Results for crystals that contain oxygen: band gaps

The values in this table were calculated, not taken from elsewhere: band gaps for 19 crystals that contain oxygen, from HSE06@PBE runs in GPAW 26.7.0. The structures were not relaxed in these runs, as that had already been done with PBE. Unlike the other columns, the mean atomic mass came from the formula alone.

| crystal | structure | band gap (eV) | mean atomic mass (u) |
|---|---|---|---|
| ZnBe3O4 | Amm2 | 5.463 | 20 |
| CaSO3 | Pnma | 6.028 | 24 |
| ZnBeO2 | Pmn2_1 | 4.078 | 27 |
| GaPO4 | I-4 | 6.545 | 27 |
| KAlGeO4 | P6_3 | 5.473 | 29 |
| AlGa3O6 | Cm | 4.153 | 33 |
| KYO2 | R-3m | 5.702 | 40 |
| Li2HfO3 | C2/c | 6.234 | 40 |
| ZrGeSn2O8 | I-4 | 3.483 | 44 |
| BaCaZr2O6 | I-42m | 5.515 | 46 |
| CaZn3Cd2O6 | P3m1 | 1.730 | 46 |
| K6IBrO2 | P4/mmm | 2.390 | 47 |
| KAgO | I4/mmm | 2.886 | 54 |
| KSn2BiO6 | Amm2 | 2.558 | 58 |
| HfGeO3 | cubic perovskite | 2.773 | 60 |
| Lu2GaInO6 | P-6m2 | 3.692 | 63 |
| La2O3 | Ia-3 | 5.133 | 65 |
| TaBiO4 | P-4m2 | 2.530 | 76 |
| Cs2O | R-3m | 1.808 | 94 |

Crystals with a higher mean atomic mass mostly had a smaller band gap. One exception was La2O3: its mean atomic mass was higher than that of CaZn3Cd2O6 (65 u against 46 u), yet its band gap was larger (5.133 eV against 1.730 eV).